# Computed elastic constant C11 and heat capacity at 300 K of crystals of space group R-3

This data set holds 12 crystals of space group R-3 with their elastic constant C11 and heat capacity at 300 K, all calculated with PET-OMAD-S using UPET 0.3.1.

```
crystal   C11 (GPa)  isobaric heat capacity at 300 K (J/(K·mol of atoms))
ZnSiO3       421.12                                                    17
MgGeO3       347.62                                                    18
LiNbO3       208.03                                                    20
CaZnC2O6     188.42                                                    16
CaCdC2O6     168.13                                                    16
KSbO3        162.10                                                    20
MgSiS3       159.10                                                    22
MgSiSe3      121.97                                                    23
MgTiS3       121.02                                                    23
MgGeSe3      103.31                                                    24
MgPdF6        60.91                                                    21
CdPtF6        41.33                                                    21
```

Of all entries, ZnSiO3 had the highest elastic constant C11, at 421.12 GPa, and CdPtF6 the lowest, at 41.33 GPa. In most pairs of crystals, the one with the higher elastic constant C11 had the lower heat capacity at 300 K. Not every pair followed it. MgSiSe3 had a higher elastic constant C11 than MgPdF6 (121.97 GPa against 60.91 GPa), but a heat capacity at 300 K of 23 J/(K·mol of atoms), which was higher than the 21 J/(K·mol of atoms) of MgPdF6.